### Table of band gap, electron affinity and ionisation energy: films that contain tellurium

Below are the band gap, electron affinity and ionisation energy of 7 films that contain tellurium, all calculated in VASP at the PBEsol level. Each structure was first relaxed with LDA.

\begin{tabular}{lrrrrr}
\hline
crystal & crystal structure & film & band gap (eV) & electron affinity (eV) & ionisation energy (eV) \\
\hline
ScIn3Te4(100) & I-42m & 4.1 Å & 0.686 & 4.3 & 4.987 \\
Cd3TeSe2(10-10) & – & 11 Å, Te at the surface & 0.772 & 4.2 & 5.009 \\
Bi3SbTe4S2(010) & Cm & 8.5 Å & 0.406 & 4.2 & 4.622 \\
Hg2TeSe(11-20) & P3m1 & 6.6 Å & 1.086 & 4.2 & 5.271 \\
AlAgTe2(110) & I-42d & 13.2 Å & 1.394 & 3.9 & 5.342 \\
Cd2TeSe(11-20) & P3m1 & 8.8 Å & 1.604 & 3.9 & 5.544 \\
GeTe(100) & – & 12 Å, Ge at the surface & 0.353 & 3.8 & 4.149 \\
\hline
\end{tabular}

The band gap is largest for Cd2TeSe(11-20), at 1.604 eV, and smallest for GeTe(100), at 0.353 eV. The sequence by band gap and the sequence by ionisation energy are identical. The 3 crystals that contain selenium average 1.154 eV in band gap, the others 0.710 eV.